Table of maximum gap near the Fermi level and distance to the site's neighbours, lead-doped crystals that contain sulfur

Calculated values of maximum gap near the Fermi level and distance to the site's neighbours follow for 6 lead-doped crystals that contain sulfur. Method: PBE+D3(BJ). Program: GPAW.

| crystal | crystal structure | defect | max. gap near the Fermi level (eV) | mean distance to neighbours (Å) |
|---|---|---|---|---|
| GaInS2 | R3m | Pb-doped, cell of 28 atoms | 0.84 | 2.9955 |
| BiSb3Te4S2 | Cm | Pb-doped, cell of 30 atoms | 0.31 | 2.9445 |
| Al4SeS3 | P3m1 | Pb-doped, cell of 32 atoms | 0.74 | 2.9231 |
| BiSBr | Pnma | Pb-doped, cell of 24 atoms | 1.78 | 2.8998 |
| BiSCl | Pnma | Pb-doped, cell of 24 atoms | 1.74 | 2.8642 |
| GaS | R-3m | Pb-doped, cell of 28 atoms | 0.51 | 2.7192 |

The maximum gap near the Fermi level of Pb-doped BiSBr is the largest in the set (1.78 eV). The maximum gap near the Fermi level of Pb-doped BiSb3Te4S2 is the smallest (0.31 eV). No clear link between the distance to the site's neighbours and the maximum gap near the Fermi level appears in these results. Mean maximum gap near the Fermi level: 1.28 eV for the 3 crystals that contain bismuth, 0.70 eV for the rest.